Computed substitution energy and distance to the site's neighbours for silver-doped crystals

This memo covers 10 silver-doped crystals. Their substitution energy and distance to the site's neighbours come from PBE calculations run in the unnamed plane-wave code and are given in the table that follows.

<table>
<tr><th>crystal</th><th>crystal structure</th><th>defect</th><th>substitution energy (eV)</th><th>mean distance to neighbours (Å)</th></tr>
<tr><td>Mg6AlSn</td><td>P-6m2</td><td>Ag-doped, cell of 24 atoms</td><td>-0.168</td><td>3.093</td></tr>
<tr><td>SrHg</td><td>CsCl type</td><td>Ag-doped, cell of 32 atoms</td><td>0.560</td><td>3.460</td></tr>
<tr><td>LuInAu2</td><td>Heusler</td><td>Ag-doped, cell of 32 atoms</td><td>0.591</td><td>3.033</td></tr>
<tr><td>RuSb2</td><td>Pnnm</td><td>Ag-doped, cell of 24 atoms</td><td>1.323</td><td>2.788</td></tr>
<tr><td>Zn7CdS8</td><td>P3m1</td><td>Ag-doped, cell of 64 atoms</td><td>1.644</td><td>2.484</td></tr>
<tr><td>LuNi2B2C</td><td>I4/mmm</td><td>Ag-doped, cell of 30 atoms</td><td>2.040</td><td>2.271</td></tr>
<tr><td>LuScPt2Bi2</td><td>R3m</td><td>Ag-doped, cell of 24 atoms</td><td>2.191</td><td>2.934</td></tr>
<tr><td>Os</td><td>hcp</td><td>Ag-doped, cell of 36 atoms</td><td>2.291</td><td>2.775</td></tr>
<tr><td>MnAl2O4</td><td>spinel</td><td>Ag-doped, cell of 56 atoms</td><td>3.382</td><td>2.170</td></tr>
<tr><td>MgZnO2</td><td>P-4m2</td><td>Ag-doped, cell of 32 atoms</td><td>6.198</td><td>2.221</td></tr>
</table>

Sorting by distance to the site's neighbours and by substitution energy gives broadly opposite orders, since crystals with a larger distance to the site's neighbours tend to have a lower substitution energy. When Ag-doped LuScPt2Bi2 and Ag-doped Zn7CdS8 are compared, the tendency is reversed: Ag-doped LuScPt2Bi2 has the larger distance to the site's neighbours, 2.934 Å against 2.484 Å, yet its substitution energy is higher, 2.191 eV against 1.644 eV. Of the crystals listed, Ag-doped SrHg has the largest distance to the site's neighbours (3.460 Å) and Ag-doped MnAl2O4 has the smallest distance to the site's neighbours (2.170 Å).